### Results for zinc-doped crystals: substitution energy and distance to the site's neighbours

For 19 zinc-doped crystals, the substitution energy and distance to the site's neighbours were calculated with PET-OMat-S+D3(BJ), using UPET, and are collected in the following table.

| crystal | crystal structure | defect | substitution energy (eV) | mean distance to neighbours (Å) |
|---|---|---|---|---|
| SiO2 | P4_2/mnm | Zn-doped, cell of 24 atoms | 8.055 | 1.955 |
| Sc2AlGaO6 | R3 | Zn-doped, cell of 40 atoms | 2.329 | 2.143 |
| GaInO3 | R32 | Zn-doped, cell of 40 atoms | 1.466 | 2.186 |
| YScAl2N4 | P2/m | Zn-doped, cell of 32 atoms | 3.188 | 2.241 |
| CuAg3Cl4 | P-43m | Zn-doped, cell of 32 atoms | -0.481 | 2.297 |
| GaInAsP | P3m1 | Zn-doped, cell of 36 atoms | 0.144 | 2.394 |
| Al3As2P | I-4m2 | Zn-doped, cell of 30 atoms | 1.044 | 2.408 |
| Ga3InAs4 | Amm2 | Zn-doped, cell of 32 atoms | 0.034 | 2.420 |
| AuBr | P4_2/ncm | Zn-doped, −1.6% biaxial strain in the (001) plane, cell of 32 atoms | -0.498 | 2.421 |
| AlGa5As6 | P3m1 | Zn-doped, cell of 36 atoms | 0.512 | 2.439 |
| Ga8Se5S3 | P3m1 | Zn-doped, cell of 48 atoms | 0.732 | 2.440 |
| GaInSeS | R3m | Zn-doped, cell of 28 atoms | 0.364 | 2.450 |
| Ga4TeSe3 | P3m1 | Zn-doped, cell of 32 atoms | 0.457 | 2.460 |
| Ga3InSe4 | P3m1 | Zn-doped, cell of 32 atoms | 0.543 | 2.465 |
| GaIn3Se4 | P3m1 | Zn-doped, cell of 32 atoms | 0.344 | 2.543 |
| AlGaIn2Sb4 | Pmm2 | Zn-doped, cell of 32 atoms | 0.286 | 2.642 |
| Cu3AgI4 | P-43m | Zn-doped, cell of 32 atoms | 0.542 | 2.647 |
| Na3Sb | P6_3/mmc | Zn-doped, cell of 24 atoms | 1.174 | 3.359 |
| RbAu | CsCl type | Zn-doped, cell of 32 atoms | 0.885 | 3.652 |

No clear tendency is found when the substitution energy is compared with the distance to the site's neighbours in this set.